## Values of densities of states near the Fermi level for crystals of two elements

The following 11 crystals of two elements are shown with densities of states near the Fermi level. The calculations used PBEsol and were run in FLEUR. The geometries come from an earlier relaxation with LDA. The mean atomic mass is not a calculated result. It follows from the formula.

| crystal | structure | DOS within 0.2 eV of the Fermi level (states/eV per atom) | mean atomic mass (u) |
|---|---|---|---|
| TiCu | P4/mmm | 1.047 | 55.7 |
| VO2 | rutile | 0.777 | 27.6 |
| VO2 | P4_2/mnm | 0.774 | 27.6 |
| CuPt | P4mm | 0.764 | 129.3 |
| TiNi | Cmcm | 0.645 | 53.3 |
| NbMo5 | Cmmm | 0.522 | 95.4 |
| AuSn4 | Ccce | 0.409 | 134.4 |
| WP | Pnma | 0.393 | 107.4 |
| Al5Cu | P2/m | 0.392 | 33.1 |
| MoO2 | P4_2/mnm | 0.298 | 42.6 |
| TiSi | Pnma | 0.284 | 38.0 |

Sorting these crystals by mean atomic mass gives no clear order in density of states near the Fermi level. Of these crystals, TiCu has the highest density of states near the Fermi level, at 1.047 states/eV per atom. TiSi has the lowest density of states near the Fermi level, at 0.284 states/eV per atom. The table can be split by whether the crystals contain copper. The 3 that do have a mean density of states near the Fermi level of 0.734 states/eV per atom. The others have a mean of 0.513 states/eV per atom.